## Results for films that contain oxygen: band gap, ionisation energy and electron affinity

This table holds band gap, ionisation energy and electron affinity of 21 films that contain oxygen, each computed with r2SCAN using VASP. The crystal structures had been relaxed with PBE before these calculations.

```
crystal         crystal structure                    film  band gap (eV)  ionisation energy (eV)  electron affinity (eV)
Cs2O(11-20)                  R-3m                   4.3 Å           1.03                    1.96                   0.937
Na4IrO4(001)                 I4/m                   4.8 Å           1.32                    3.90                   2.581
Bi2TeO2(101)               I4/mmm                   7.7 Å           1.17                    4.35                   3.184
Y2Te2O(11-20)               P-6m2                   4.0 Å           1.03                    4.38                   3.350
NaLaSeO(11-20)                R3m                   6.0 Å           2.24                    4.41                   2.168
MgO(110)                rock salt                   9.0 Å           2.57                    4.87                   2.306
Bi2SO2(101)                I4/mmm                  11.1 Å           2.07                    5.00                   2.929
Zr3Se2O4(100)                   –  7 Å, Se at the surface           0.47                    5.74                   5.262
LiGaO2(110)                P4/mmm                   6.4 Å           1.03                    5.87                   4.844
Ta2O5(010)                   Pmmn                  13.1 Å           1.37                    5.89                   4.515
V2Mn2O7(110)                 C2/m                  10.2 Å           1.11                    6.00                   4.890
KCaCO3F(11-20)              P-6m2                  12.9 Å           4.63                    6.05                   1.427
TaNbO5(100)                Pmn2_1                   9.6 Å           2.48                    6.52                   4.043
Y2O3(0001)                  P-3m1                  17.7 Å           4.80                    6.60                   1.796
SiO2(001)                       –  8 Å, Si at the surface           3.15                    7.20                   4.053
ZrO2(100)                P4_2/mnm                  12.3 Å           4.17                    7.90                   3.732
ScNbO4(001)                I4_1/a                  10.6 Å           3.65                    7.93                   4.284
GeO2(001)                    Pa-3                   9.5 Å           2.53                    7.97                   5.439
TiSiO4(100)                  Cmmm                  12.6 Å           1.73                    7.98                   6.247
TiO2(010)                    Pbca                  13.9 Å           2.62                    8.13                   5.514
HfSiO4(110)              I4_1/amd                  11.7 Å           5.05                    8.26                   3.209
```

- HfSiO4(110) has the highest ionisation energy (8.26 eV), Cs2O(11-20) the lowest (1.96 eV).
- As a rule, though not without exceptions, a crystal with a larger band gap also has a higher ionisation energy.
- The comparison between KCaCO3F(11-20) and TiSiO4(100) breaks the pattern. The band gap is 4.63 eV for KCaCO3F(11-20) and 1.73 eV for TiSiO4(100), but the ionisation energy of KCaCO3F(11-20), 6.05 eV, is lower than the 7.98 eV found for TiSiO4(100).